Young's modulus, mean nearest-neighbour distance and formation energy, calculated for crystals that contain nitrogen

Listed below are Young's modulus, mean nearest-neighbour distance and formation energy of 9 crystals that contain nitrogen. All values were calculated with vdW-DF-C09 using SIESTA 5.4.2.

| crystal | structure | Young's modulus (GPa) | mean nearest-neighbour distance (Å) | formation energy (eV/atom) |
|---|---|---|---|---|
| Ca4ZnCdN4 | Cmmm | 125.01 | 2.13 | −1.0049 |
| MgSnN2 | P3m1 | 133.60 | 2.07 | −0.5219 |
| Al2PN | R3m | 141.67 | 2.04 | −0.7992 |
| HfNF | half-Heusler | 145.52 | 2.22 | −2.7157 |
| ZrNF | half-Heusler | 192.45 | 2.24 | −2.7049 |
| Ni2CN | P4/mmm | 211.99 | 2.01 | 0.5995 |
| ZnSiN2 | R3m | 232.22 | 1.79 | −0.8079 |
| BN | P6_3/mmc | 260.46 | 1.46 | −1.5500 |
| BN | wurtzite | 860.91 | 1.57 | −1.6577 |

- Where the Young's modulus is higher, the mean nearest-neighbour distance is mostly smaller.
- ZrNF and MgSnN2 go against this tendency. The Young's modulus of ZrNF is 192.45 GPa and that of MgSnN2 is 133.60 GPa, but the mean nearest-neighbour distance of ZrNF, 2.24 Å, is larger than that of MgSnN2, 2.07 Å.
- The Young's modulus is highest for BN (wurtzite) and lowest for Ca4ZnCdN4.